This table covers 8 crystals with the spinel structure. It gives their mean nearest-neighbour distance and elastic constant C44, calculated with PBEsol. The program was Quantum ESPRESSO.

| crystal | mean nearest-neighbour distance (Å) | C44 (GPa) |
|---|---|---|
| MgAl2O4 | 1.928 | 141.88 |
| Hf2SiN4 | 1.927 | 147.08 |
| ZnAl2O4 | 1.923 | 138.81 |
| MgAl2Se4 | 2.547 | 43.26 |
| CdAl2O4 | 1.968 | 99.43 |
| Ge2SiN4 | 1.853 | 252.09 |
| MgAl2S4 | 2.413 | 54.82 |
| ZnAl2S4 | 2.342 | 66.92 |

The largest mean nearest-neighbour distance belongs to MgAl2Se4, at 2.547 Å. The smallest mean nearest-neighbour distance belongs to Ge2SiN4, at 1.853 Å. There is a negative tendency. Where the elastic constant C44 is higher, the mean nearest-neighbour distance is mostly smaller.

An exception: MgAl2O4 has a higher elastic constant C44 than ZnAl2O4 (141.88 GPa against 138.81 GPa). Its mean nearest-neighbour distance is larger all the same (1.928 Å against 1.923 Å). The mean nearest-neighbour distance increases step by step in MgAl2O4 1.928 Å, MgAl2S4 2.413 Å, MgAl2Se4 2.547 Å. Only one element changes, down the group.